### Calculated values of ionisation energy, band gap and electron affinity, films that contain antimony

The table lists the ionisation energy, band gap and electron affinity of 10 films that contain antimony, calculated with r2SCAN in VASP 6.6.1. The crystal structures were relaxed with PBEsol before these calculations.

```
crystal,crystal structure,film,ionisation energy (eV),band gap (eV),electron affinity (eV)
ZnSnSb2(110),–,"9 Å, Sb at the surface",4.680,0.180,4.5
Bi2Sb2Te5Se(010),Cm,8.6 Å,4.942,0.807,4.1
Sb4Te3Se3(010),C2/m,8.3 Å,5.046,1.027,4.0
GaSb(110),zinc blende,13.0 Å,4.667,0.650,4.0
CdSb(001),Pbca,17.1 Å,4.601,0.701,3.9
InSb(110),zinc blende,13.8 Å,4.722,0.855,3.9
GaInSbP(11-20),P3m1,4.2 Å,5.456,1.613,3.8
Ga4InSbAs4(11-20),R3m,4.1 Å,5.319,1.676,3.6
Sb4Te5Se(010),C2/m,4.2 Å,5.004,1.405,3.6
Ba2AgSb(110),Heusler,11.6 Å,2.833,0.308,2.5
```

Ranked by band gap, the crystals largely follow the same ranking in ionisation energy, but the match is not exact. The tendency does not hold for CdSb(001) and ZnSnSb2(110). Although CdSb(001) has a larger band gap (0.701 eV against 0.180 eV), its ionisation energy is lower (4.601 eV against 4.680 eV).